# Point defects in crystals that contain chlorine: maximum atomic spin moment and gap between filled and empty levels

For 10 point defects in crystals that contain chlorine, the maximum atomic spin moment and gap between filled and empty levels were calculated with LDA using CP2K 2026.2. The results are collected in the following table. The crystal structures were relaxed beforehand with r2SCAN.

| crystal | crystal structure | defect | max. spin moment of an atom (μB) | gap between filled and empty levels (eV) |
|---|---|---|---|---|
| MnH4Cl2O2 | C2/m | H vacancy, cell of 35 atoms | 4.800 | 0.369 |
| RbNiCl3 | P6_3/mmc | Co-doped, cell of 30 atoms | 2.491 | 0.210 |
| Cs3BrCl2 | P-3m1 | O-doped, cell of 24 atoms | 1.009 | 0.205 |
| K2BrClO6 | R3m | Se-doped, cell of 40 atoms | 0.264 | 0.193 |
| PbClF | P4/nmm | Se-doped, cell of 24 atoms | 0.806 | 0.128 |
| SbTeCl | – | Sb vacancy, sheet, cell of 35 atoms | 0.328 | 0.102 |
| NaCl | rock salt | Cl vacancy, cell of 31 atoms | 0.167 | 0.048 |
| TlCl | Cmcm | Te-doped, cell of 24 atoms | 0.572 | 0.000 |
| KCl | rock salt | 6.25% O | 1.004 | 0.000 |
| ZnSiCl6 | R-3 | Zn vacancy, cell of 31 atoms | 0.149 | 0.000 |

On the whole, the maximum atomic spin moment is larger where the gap between filled and empty levels is larger, though the tendency is not strict. Se-doped K2BrClO6 and KCl with 6.25% O run against this tendency. Se-doped K2BrClO6 has the larger gap between filled and empty levels of the two (0.193 eV against 0.000 eV), yet its maximum atomic spin moment is smaller (0.264 μB against 1.004 μB).